**Table of density, band gap, electronic permittivity and minimum optical phonon frequency for crystals that contain hafnium**

For 8 crystals that contain hafnium I calculated the density, band gap, electronic permittivity and minimum optical phonon frequency with PBEsol, using VASP, and collected the results below.

```
crystal    structure  density (g/cm³)  band gap (eV)  electronic relative permittivity  min. optical phonon at Γ (cm⁻¹)
HfZnN2          R-3m             10.3            1.5                             9.176                               57
HfSnO4          Pmmn              9.0            1.9                             5.228                              −69
ZrHf2GeO8      I-42m              8.4            4.3                             5.010                               91
Y2Hf2O7        Fd-3m              7.7            3.2                             4.569                               48
Hf2TiGeO8       P2/m              7.5            2.1                             5.426                             −145
ZrHfGe2O8      I-4m2              6.5            4.2                             4.413                               98
MgSc2HfO6         R3              5.6            4.6                             4.404                              174
HfTi2SiO8       Pmm2              5.2            1.6                             5.197                              −47
```

HfZnN2 has the highest electronic permittivity in the table at 9.176, and MgSc2HfO6 the lowest at 4.404. Crystals with a higher electronic permittivity mostly have a smaller band gap, though not in every case. This does not hold for Hf2TiGeO8 and HfTi2SiO8, though: the electronic permittivity of Hf2TiGeO8 is higher (5.426 compared with 5.197), yet its band gap is larger than that of HfTi2SiO8 (2.1 eV compared with 1.6 eV). Heads-up on the table: negative phonon frequencies here mean imaginary ones. A structure that has them is not stable in this form.